Table of mean nearest-neighbour distance, density and formation energy for crystals that contain copper

For 16 crystals that contain copper the mean nearest-neighbour distance, density and formation energy were computed with PBEsol, using VASP, and the results are listed below.

| crystal | structure | mean nearest-neighbour distance (Å) | density (g/cm³) | formation energy (eV/atom) |
|---|---|---|---|---|
| GaInCu2S4 | I-42m | 2.304 | 4.690 | -0.5618 |
| Cu4BiAs2PS4 | Pm | 2.264 | 5.475 | -0.1666 |
| Al2Co2Cu | P3m1 | 2.355 | 6.086 | -0.1796 |
| Na4CuPdF8 | P-1 | 2.033 | 3.858 | -2.1515 |
| InCuPd2 | P3m1 | 2.665 | 10.275 | 0.0590 |
| MnCoCu5Pd | Pmm2 | 2.518 | 9.400 | 0.0613 |
| CuPt | CsCl type | 2.577 | 16.301 | -0.0886 |
| CuAgAu2Sn2 | Immm | 2.723 | 11.861 | -0.1096 |
| YCuSeO | R3m | 2.223 | 5.906 | -1.8169 |
| TaCuTe3 | Amm2 | 2.645 | 8.566 | 0.0718 |
| CuAgSb2S4 | Pmn2_1 | 2.374 | 5.307 | -0.2445 |
| AlCuW2O8 | C2/c | 1.874 | 7.810 | -2.1627 |
| Ni2CuSn | Amm2 | 2.538 | 9.699 | -0.1656 |
| InCuAg2 | I4/mmm | 2.833 | 9.965 | 0.0052 |
| Cu2ZnSnS4 | Ama2 | 2.290 | 4.666 | -0.4109 |
| CuPtW6 | Pm-3 | 2.532 | 18.659 | 0.1301 |

Crystals with a higher density tend to have a higher formation energy as well, though this is a tendency rather than a strict rule. CuAgAu2Sn2 goes against this. Its density is higher than that of TaCuTe3 (11.861 g/cm³ against 8.566 g/cm³), yet its formation energy is lower (-0.1096 eV/atom against 0.0718 eV/atom).